The following table contains calculated values: the net spin moment per atom and degree of spin polarisation near the Fermi level of 11 crystals of space group Fm-3m, obtained with r2SCAN in VASP. Before the present calculations, all structures were relaxed with PBEsol. The mean atomic mass follows from the formula and is therefore not a calculated result.

| crystal | mean atomic mass (u) | net moment per atom (μB) | degree of spin polarisation (%) |
|---|---|---|---|
| Fe3Si | 48.91 | 1.6 | 34.7 |
| FeNi6Pt | 75.39 | 1.0 | 58.3 |
| Fe3Pd | 68.49 | 2.3 | 59.4 |
| CaRu2GeO6 | 41.08 | 0.4 | 72.8 |
| CaLaCo2O6 | 39.28 | 0.4 | 81.5 |
| Sr2RuSnO6 | 49.10 | 0.2 | 99.3 |
| V2SnPbO6 | 52.38 | 0.2 | 99.6 |
| Ca2MgOsO6 | 39.07 | 0.2 | 99.9 |
| K2OsBr6 | 83.09 | 0.2 | 100.0 |
| HfRuSn2O6 | 61.30 | 0.2 | 100.0 |
| Ba2CuWO6 | 61.80 | 0.1 | 100.0 |

As the degree of spin polarisation near the Fermi level increases, the net spin moment per atom mostly decreases. Compare Fe3Pd with Fe3Si. The degree of spin polarisation near the Fermi level is higher for Fe3Pd (59.4 %, against 34.7 %), while the net spin moment per atom of Fe3Pd is larger (2.3 μB, against 1.6 μB). With degree of spin polarisation near the Fermi level values of 58.3 % and 59.4 %, FeNi6Pt and Fe3Pd are close in this respect. Their net spin moments per atom, 1.0 μB and 2.3 μB, are not. A mean degree of spin polarisation near the Fermi level of 50.8 % is found for the 3 crystals that contain iron, compared with 94.1 % for the rest.